**Exercise: mean nearest-neighbour distance and surface energy for a set of films with (110) faces**

Using the chgnet package with CHGNet 0.3.0, the mean nearest-neighbour distance and surface energy were calculated for each of 12 films with (110) faces, and the table records the results.

```
crystal       crystal structure    film  mean nearest-neighbour distance (Å)  surface energy (J/m²)
TlCuSe2(110)              I-42d   6.2 Å                               2.4351                   0.15
LiGaTe2(110)              I-42d   9.1 Å                               2.6101                   0.18
CuInS2(110)               I-42d   5.9 Å                               2.2923                   0.21
NaC(110)               I4_1/acd   4.7 Å                               1.8889                   0.32
MgGeP2(110)               I-42d   6.2 Å                               2.3321                   0.54
InN(110)            zinc blende   8.9 Å                               2.1372                   0.71
ZnBeO2(110)               I-42d   6.0 Å                               1.6761                   0.81
FePd(110)                P4/mmm   7.6 Å                               2.5565                   0.88
ZrGaCo2(110)            Heusler   4.2 Å                               2.4685                   1.12
Ti4CuAg(110)             P4/mmm   8.2 Å                               2.6929                   1.16
SiO2(110)                   I-4  18.8 Å                               1.6111                   1.58
Co(110)                     fcc  15.0 Å                               2.4204                   1.70
```

In this table, the mean nearest-neighbour distance and the surface energy showed no clear relation to each other.